### Computed band gaps for crystals that contain rubidium

Table 1 lists the band gaps of 10 crystals that contain rubidium, calculated at the PBE0@PBE level with GPAW. Structural relaxation had been carried out beforehand with r2SCAN. From the formula alone, the mean atomic mass is fixed, so it is not a computed result.

```
crystal	band gap (eV)	mean atomic mass (u)
RbAsF6 (R-3)	9.00	34.3
RbIn2MoF6 (Fm-3m)	2.32	52.5
Rb2YAgCl6 (Fm-3m)	6.02	58.0
RbBSe3 (P2_1/c)	3.25	66.6
Cs2RbBiF6 (Fm-3m)	6.88	67.4
RbTaN2 (R-3m)	2.64	73.6
Cs2RbBiCl6 (Fm-3m)	5.66	77.3
RbBr (CsCl type)	5.97	82.7
CsRbGe2Br6 (Pm)	4.79	84.3
CsRbBr2 (P4/mmm)	6.14	94.5
```

RbAsF6 shows the largest band gap in the set, 9.00 eV, and RbIn2MoF6 the smallest, 2.32 eV. No clear relation between band gap and mean atomic mass is apparent in this table. Although their band gaps are almost equal, 6.02 eV for Rb2YAgCl6 and 5.97 eV for RbBr, the mean atomic masses differ markedly: 58.0 u against 82.7 u.